**Table of volume per atom and density for crystals that contain arsenic**

Calculated quantities: volume per atom and density. Set: 13 crystals that contain arsenic. Method: PBEsol. Program: the unnamed code. Mean atomic mass is listed for reference. It is determined by the formula and not by the calculations.

```
crystal,volume per atom (Å³),density (g/cm³),mean atomic mass (u)
MnAs (NiAs type),14.9,7.25,64.93
GaAs (P4_2/mnm),23.9,5.02,72.32
NbAs (I4_1md),17.1,8.13,83.91
NbAs (Imm2),23.7,5.88,83.91
AuAs (Imm2),23.6,9.56,135.95
GaInTlAs3 (C222_1),26.9,6.32,102.28
Be3As2 (P-3m1),13.4,4.39,35.38
CoAs3 (Im-3),16.9,6.96,70.92
GaAlAs2 (Pc),22.8,4.50,61.64
LuCrAsO (P4/nmm),15.0,8.80,79.47
InAs (I-4m2),27.7,5.70,94.87
InAs (wurtzite),28.2,5.59,94.87
Ga15InAs16 (I-43m),23.0,5.33,73.73
```

The largest value of volume per atom is found for InAs (wurtzite), the smallest for Be3As2. The two values are 28.2 Å³ and 13.4 Å³. Crystals with a higher mean atomic mass mostly have a larger volume per atom as well. Compare NbAs (I4_1md) (mean atomic mass 83.91 u, volume per atom 17.1 Å³) with GaAs (mean atomic mass 72.32 u, volume per atom 23.9 Å³). Here the crystal with the higher mean atomic mass has the smaller volume per atom.